The table lists surface energy and mean nearest-neighbour distance for 11 films with (0001) faces. All values were calculated with PBEsol in GPAW.

\begin{tabular}{lrrrr}
\hline
crystal & crystal structure & film & surface energy (J/m²) & mean nearest-neighbour distance (Å) \\
\hline
Bi(0001) & R-3m & 11.6 Å & 0.283 & 3.067 \\
ZnSnO3(0001) & R-3 & 18.7 Å & 0.470 & 2.002 \\
ScSn3(0001) & P6\_3/mmc & 5.6 Å & 0.481 & 3.112 \\
BaSn3(0001) & P6\_3/mmc & 8.1 Å & 0.558 & 3.179 \\
Te(0001) & P3\_221 & 7.9 Å & 0.736 & 2.946 \\
HfCu2P2(0001) & P-3m1 & 12.1 Å & 0.769 & 2.318 \\
Cu3Sn(0001) & P6\_3/mmc & 8.5 Å & 1.105 & 2.608 \\
Cu(0001) & hcp & 4.2 Å & 1.592 & 2.499 \\
Zr(0001) & hcp & 7.7 Å & 1.776 & 3.075 \\
Rh3Si2(0001) & P-3m1 & 5.0 Å & 1.862 & 2.388 \\
TaSi2(0001) & P6\_422 & 8.7 Å & 2.594 & 2.577 \\
\hline
\end{tabular}

BaSn3(0001) has the largest mean nearest-neighbour distance in the table, 3.179 Å. ZnSnO3(0001) has the smallest, 2.002 Å. No clear link between surface energy and mean nearest-neighbour distance appears here.